## Mean nearest-neighbour distance, density and density of states near the Fermi level in a set of crystals that contain vanadium

The values in the following table are mean nearest-neighbour distance, density and density of states near the Fermi level for 15 crystals that contain vanadium, all computed with LDA in Quantum ESPRESSO 7.5.

| crystal | mean nearest-neighbour distance (Å) | density (g/cm³) | DOS within 0.2 eV of the Fermi level (states/eV per atom) |
|---|---|---|---|
| VPt2 (Immm) | 2.653 | 17.620 | 0.66 |
| VW2N3 (P-6m2) | 2.113 | 13.592 | 0.46 |
| Hf3V2CN4 (R-3m) | 2.147 | 11.587 | 0.46 |
| HfNb2VN4 (P2/m) | 2.133 | 9.718 | 0.54 |
| VMo2N3 (P-6m2) | 2.101 | 8.545 | 0.48 |
| VMn (CsCl type) | 2.434 | 7.919 | 0.36 |
| Nb2VN3 (P-6m2) | 2.134 | 7.908 | 0.15 |
| VCr2N3 (P-6m2) | 1.994 | 6.968 | 0.62 |
| ZrHfV2Si4 (Pm) | 2.468 | 6.889 | 0.65 |
| VN (rock salt) | 2.022 | 6.527 | 0.79 |
| V2CN (P4/mmm) | 2.032 | 6.325 | 0.61 |
| Ti3V2CN4 (R-3m) | 2.060 | 5.904 | 0.48 |
| Ti2VCN2 (I4/mmm) | 2.056 | 5.779 | 0.39 |
| VSi2 (Fddd) | 2.437 | 4.863 | 0.49 |
| TaVS5 (Pm) | 2.269 | 4.807 | 0.49 |

VPt2 has the largest mean nearest-neighbour distance here, at 2.653 Å, and VCr2N3 the smallest, at 1.994 Å. Sorting by density does not bring the mean nearest-neighbour distances into any recognisable order. The density hardly separates VCr2N3 (6.968 g/cm³) from ZrHfV2Si4 (6.889 g/cm³), while the mean nearest-neighbour distance does: 1.994 Å compared with 2.468 Å. The series VCr2N3 1.994 Å, VMo2N3 2.101 Å, VW2N3 2.113 Å shows the mean nearest-neighbour distance increasing with each step down the group.